Calculated bulk modulus, maximum zone-centre phonon frequency without LO shift and Young's modulus for crystals that contain zinc

Here are bulk modulus, maximum zone-centre phonon frequency without LO shift and Young's modulus for 10 crystals that contain zinc. None of these are measured. They were calculated with SevenNet-0 in SevenNet 0.13.0. Unlike the other columns, the mean atomic mass is not computed. The formula gives it.

| crystal | bulk modulus (GPa) | max. phonon at Γ, no LO shift (cm⁻¹) | mean atomic mass (u) | Young's modulus (GPa) |
|---|---|---|---|---|
| K2ZnH4 (I4/mmm) | 26.29 | 1170.4 | 21 | 38.04 |
| MgZnSn2O6 (R3) | 143.00 | 584.8 | 42 | 136.88 |
| Zn2AlIn3O8 (R-3m) | 145.28 | 594.3 | 45 | 147.83 |
| CaZnCd2O4 (Pm) | 87.79 | 475.9 | 49 | 57.89 |
| Zn3Ni4Si3 (Pm) | 136.55 | 386.5 | 52 | 101.40 |
| Ca3ZnSe4 (Pm-3m) | 52.09 | 192.4 | 63 | 65.12 |
| LiY3Zn2Pd2 (R-3m) | 57.93 | 328.4 | 77 | 23.05 |
| MgHfZnSe4 (C2/m) | 33.59 | 326.1 | 83 | 33.40 |
| Zn2Cd2TeSe3 (P3m1) | 44.97 | 198.9 | 90 | 38.52 |
| ZnHg2PbTe4 (Pmm2) | 32.39 | 155.6 | 148 | 20.30 |

Compare maximum zone-centre phonon frequency without LO shift and mean atomic mass. In most cases, the crystal with the higher maximum zone-centre phonon frequency without LO shift has the lower mean atomic mass. Compare MgHfZnSe4 with Ca3ZnSe4. MgHfZnSe4 has the higher maximum zone-centre phonon frequency without LO shift: 326.1 cm⁻¹ against 192.4 cm⁻¹. Its mean atomic mass is higher, though: 83 u against 63 u. The mean maximum zone-centre phonon frequency without LO shift is 239.1 cm⁻¹ for the 3 crystals that contain selenium, and 528.0 cm⁻¹ for the others.